**Calculated Fermi velocity, degree of spin polarisation near the Fermi level and net spin moment per atom of crystals with the Heusler structure that contain cobalt**

The table lists the Fermi velocity, degree of spin polarisation near the Fermi level and net spin moment per atom of 6 crystals with the Heusler structure that contain cobalt, which we calculate with LDA in GPAW 26.7.0. We take the crystal structures as relaxed with PBEsol and do not relax them again.

\begin{tabular}{lrrr}
\hline
crystal & mean Fermi velocity (×10⁵ m/s) & degree of spin polarisation (\%) & net moment per atom (μB) \\
\hline
GaFe2Co & 2.30 & 66.2 & 1.296 \\
MnCo2Pb & 5.11 & 65.0 & 1.264 \\
MnAlCo2 & 1.49 & 88.6 & 1.002 \\
CoNi2Rh & 1.91 & 40.9 & 0.814 \\
VCo2Ge & 1.59 & 9.3 & 0.557 \\
CoNi2Si & 2.14 & 52.3 & 0.269 \\
\hline
\end{tabular}

The largest value of the degree of spin polarisation near the Fermi level belongs to MnAlCo2 (88.6 %) and the smallest to VCo2Ge (9.3 %). In most cases a larger net spin moment per atom comes with a higher degree of spin polarisation near the Fermi level. A case that does not fit is the comparison of GaFe2Co (net spin moment per atom 1.296 μB, degree of spin polarisation near the Fermi level 66.2 %) with MnAlCo2 (net spin moment per atom 1.002 μB, degree of spin polarisation near the Fermi level 88.6 %), where the larger net spin moment per atom is accompanied by a lower degree of spin polarisation near the Fermi level.